# Mean nearest-neighbour distance and maximum zone-centre phonon frequency without LO shift of crystals of space group Imm2

The mean nearest-neighbour distance and maximum zone-centre phonon frequency without LO shift of 10 crystals of space group Imm2 were calculated with PBE in the unnamed code, and the results are collected in the following table.

| crystal | mean nearest-neighbour distance (Å) | max. phonon at Γ, no LO shift (cm⁻¹) |
|---|---|---|
| La2Al2InSb | 2.8909 | 334 |
| Sc3AlGaN5 | 2.1458 | 664 |
| GaIn2As2P | 2.5114 | 307 |
| LaYAl2O6 | 1.9992 | 722 |
| CsTlIF2 | 2.5853 | 324 |
| CsTlClF2 | 2.5303 | 355 |
| Hf3Ti3N8 | 2.0009 | 811 |
| CsTlBrF2 | 2.5599 | 334 |
| TiTaN2 | 2.1713 | 639 |
| Zr3Hf3N8 | 2.1289 | 774 |

A higher maximum zone-centre phonon frequency without LO shift is, for most entries, accompanied by a smaller mean nearest-neighbour distance. One exception concerns La2Al2InSb and GaIn2As2P. The maximum zone-centre phonon frequency without LO shift is higher for La2Al2InSb (334 cm⁻¹) than for GaIn2As2P (307 cm⁻¹), whereas the mean nearest-neighbour distance is larger for La2Al2InSb (2.8909 Å) than for GaIn2As2P (2.5114 Å). Replacing one element successively by those below it in its group raises the mean nearest-neighbour distance at each step (CsTlClF2 2.5303 Å, CsTlBrF2 2.5599 Å, CsTlIF2 2.5853 Å).